The table below lists the band gap, volume per atom and density of 14 crystals of space group Cm that contain sulfur, calculated with PBE in VASP 6.6.1.

\begin{tabular}{lrrr}
\hline
crystal & band gap (eV) & volume per atom (Å³) & density (g/cm³) \\
\hline
Ti2Si2SN4O & 1.968 & 13.46 & 3.16 \\
TiSiSN2 & 1.306 & 14.67 & 3.08 \\
Nb2SbPS2 & 0.000 & 19.44 & 5.73 \\
Bi2CS & 0.000 & 21.89 & 8.76 \\
Cu2AgTeS3Cl & 0.825 & 22.09 & 4.64 \\
Zn4Se3S & 1.298 & 22.74 & 4.84 \\
Mg3ZnSe2S2 & 2.255 & 24.15 & 3.10 \\
Ge2Sb2S5 & 0.419 & 25.16 & 4.03 \\
ZnCd4HgS6 & 0.788 & 25.16 & 4.99 \\
Sn3Pb3TeSe2S3 & 0.331 & 28.38 & 6.63 \\
Ag2As2TeSe2S3 & 0.000 & 28.68 & 4.33 \\
Rb4Si2GeCS2 & 1.073 & 29.05 & 3.13 \\
CdHg3Te2SeS & 0.000 & 32.55 & 6.89 \\
Hg6Te5S & 0.000 & 35.18 & 7.37 \\
\hline
\end{tabular}

- For the 3 crystals that contain silicon, the mean band gap is 1.449 eV, and for all the others it is 0.538 eV.
- On the whole, crystals with a larger band gap tend to have a lower density, although the trend is not without exceptions.
- Looking closely, Zn4Se3S and Ge2Sb2S5 do not fit the pattern. The band gap is 1.298 eV for Zn4Se3S and 0.419 eV for Ge2Sb2S5, while the density is 4.84 g/cm³ for Zn4Se3S and 4.03 g/cm³ for Ge2Sb2S5, so the density of Zn4Se3S is higher.
- A further exception appears when we compare ZnCd4HgS6 with Ag2As2TeSe2S3. Although ZnCd4HgS6 has a larger band gap than Ag2As2TeSe2S3, 0.788 eV as opposed to 0.000 eV, its density is higher, at 4.99 g/cm³ compared with 4.33 g/cm³.